Here are 9 films with (110) faces, each with its density of states near the Fermi level, surface energy, mean nearest-neighbour distance and work function. None of these numbers is measured. They come from r2SCAN calculations that I ran in the unnamed code.

```
crystal,crystal structure,film,DOS within 0.2 eV of the Fermi level (states/eV per atom),surface energy (J/m²),mean nearest-neighbour distance (Å),work function (eV)
IrO2(110),rutile,6.4 Å,0.6,1.7,1.9465,5.99
VO2(110),P4_2/mnm,6.4 Å,0.2,0.3,1.8040,5.56
TaAlCo2(110),Heusler,4.2 Å,0.8,2.7,2.4230,4.66
Ru(110),fcc,12.0 Å,1.1,2.9,2.5896,4.38
Ti2AlGa(110),Pmmm,11.6 Å,0.9,1.8,2.7690,4.33
MgNbPt2(110),P4/mmm,4.0 Å,0.7,2.0,2.7051,4.33
MoSiGe(110),I4mm,11.5 Å,0.5,2.1,2.5649,4.14
TiVC2(110),P4/mmm,10.5 Å,0.4,1.5,2.0508,4.06
Ti2CN(110),P4/mmm,8.6 Å,0.3,1.6,2.0702,3.44
```

The highest density of states near the Fermi level in the table belongs to Ru(110), at 1.1 states/eV per atom, and the lowest to VO2(110), at 0.2 states/eV per atom. Crystals with a higher surface energy mostly turn out to have a higher density of states near the Fermi level as well. The rule does not hold for MoSiGe(110) compared with Ti2AlGa(110). Its surface energy is higher (2.1 J/m² versus 1.8 J/m²), but its density of states near the Fermi level is lower (0.5 states/eV per atom versus 0.9 states/eV per atom).